SevenNet-0 calculations performed in SevenNet 0.13.0 provide the Debye temperature, density and shear modulus of the 13 crystals that contain niobium collected here.

<table>
<tr><th>crystal</th><th>structure</th><th>elastic Debye temperature (K)</th><th>density (g/cm³)</th><th>shear modulus (GPa)</th></tr>
<tr><td>TaNb4Ru5</td><td>C2/m</td><td>145.7</td><td>10.84</td><td>12.8</td></tr>
<tr><td>ZrNb2Mn8Al</td><td>P3m1</td><td>275.8</td><td>7.72</td><td>28.9</td></tr>
<tr><td>TaNbV4</td><td>F-43m</td><td>316.7</td><td>8.73</td><td>47.3</td></tr>
<tr><td>Ta2NbN3</td><td>P-6</td><td>380.1</td><td>11.80</td><td>77.6</td></tr>
<tr><td>ZrHfTiNbSi4</td><td>Pm</td><td>395.8</td><td>6.62</td><td>60.1</td></tr>
<tr><td>Hf3Nb3CrN7</td><td>Cm</td><td>410.7</td><td>10.25</td><td>76.5</td></tr>
<tr><td>Ti3NbMn4</td><td>Fmmm</td><td>411.8</td><td>6.94</td><td>59.6</td></tr>
<tr><td>NbInO4</td><td>P2/c</td><td>422.9</td><td>5.95</td><td>51.5</td></tr>
<tr><td>Sc2TaNbO8</td><td>C2</td><td>438.6</td><td>5.95</td><td>52.2</td></tr>
<tr><td>Ca2TiNbO6</td><td>Pmm2</td><td>474.8</td><td>4.12</td><td>45.4</td></tr>
<tr><td>Ba3Zr2NbO9</td><td>P4/mmm</td><td>485.6</td><td>6.10</td><td>79.9</td></tr>
<tr><td>Hf2Ti2NbC2N3</td><td>Imm2</td><td>561.7</td><td>9.20</td><td>130.2</td></tr>
<tr><td>TaNbAl2O8</td><td>Immm</td><td>628.9</td><td>5.93</td><td>102.9</td></tr>
</table>

The highest shear modulus in the table belongs to Hf2Ti2NbC2N3 (130.2 GPa), the lowest shear modulus to TaNb4Ru5 (12.8 GPa). Shear modulus and Debye temperature are positively correlated in this set: crystals whose shear modulus is higher mostly have a higher Debye temperature. This does not apply to every pair. Ta2NbN3 has a higher shear modulus than Ca2TiNbO6 (77.6 GPa and 45.4 GPa) and nevertheless a lower Debye temperature (380.1 K and 474.8 K). ZrHfTiNbSi4 and NbInO4 form another such case. With 60.1 GPa, ZrHfTiNbSi4 has a higher shear modulus than NbInO4 with 51.5 GPa, but its Debye temperature is lower, at 395.8 K against 422.9 K.